Below are 7 crystals that contain tin with their mean nearest-neighbour distance and density of states at the Fermi level. All values were calculated in GPAW at the PBE level.

| crystal | structure | mean nearest-neighbour distance (Å) | DOS at the Fermi level (states/eV per atom) |
|---|---|---|---|
| Ge7Sn | P-43m | 2.53 | 0.035 |
| GeSn | zinc blende | 2.69 | 0.047 |
| Ag3Au3Sn2 | Pm | 2.93 | 0.305 |
| Pt3Sn | Cu3Au type | 2.87 | 0.319 |
| CuAu3Sn4 | P-3m1 | 2.77 | 0.346 |
| Li2In3Sn2Pb | Pmmm | 3.23 | 0.446 |
| La2In3Sn2Pb | Pmmm | 3.37 | 0.589 |

La2In3Sn2Pb has the highest density of states at the Fermi level, at 0.589 states/eV per atom. Ge7Sn has the lowest, at 0.035 states/eV per atom. Where the density of states at the Fermi level is higher, the mean nearest-neighbour distance tends to be larger as well. Compare CuAu3Sn4 with Ag3Au3Sn2: CuAu3Sn4 has the higher density of states at the Fermi level (0.346 states/eV per atom against 0.305 states/eV per atom) but the smaller mean nearest-neighbour distance (2.77 Å against 2.93 Å).